Computed mean nearest-neighbour distance and effective hole mass of crystals that contain calcium

The calculations covered 8 crystals that contain calcium. They were done in GPAW 26.7.0 with WC. The table records the mean nearest-neighbour distance and effective hole mass for each.

\begin{tabular}{lrr}
\hline
crystal & mean nearest-neighbour distance (Å) & hole mass (mₑ) \\
\hline
CaCl2 (rutile) & 2.72 & 2.08 \\
CaSe (CsCl type) & 3.12 & 0.29 \\
CaAl2S4 (spinel) & 2.48 & 1.78 \\
Ca2MgTe3 (P-3m1) & 3.06 & 0.33 \\
Ca2MgS3 (P-3m1) & 2.72 & 0.51 \\
Ca2MgSe3 (P-3m1) & 2.85 & 0.40 \\
CaAlInTe2S2 (C2) & 2.46 & 0.44 \\
CaCo2Se4 (spinel) & 2.46 & 1.77 \\
\hline
\end{tabular}

A larger mean nearest-neighbour distance generally went with a smaller effective hole mass. This was a tendency, not a strict rule. CaCl2 went against this. Its mean nearest-neighbour distance was larger than that of CaAlInTe2S2 (2.72 Å against 2.46 Å). Yet its effective hole mass was larger: 2.08 mₑ against 0.44 mₑ. The series Ca2MgS3 0.51 mₑ, Ca2MgSe3 0.40 mₑ, Ca2MgTe3 0.33 mₑ replaced one element by the next in its group. Each step lowered the effective hole mass. Compare CaAl2S4 with CaAlInTe2S2. Their mean nearest-neighbour distance values were close, 2.48 Å and 2.46 Å. Their effective hole mass values, 1.78 mₑ and 0.44 mₑ, were clearly apart. The 3 crystals that contain magnesium had a mean effective hole mass of 0.41 mₑ. The others averaged 1.27 mₑ.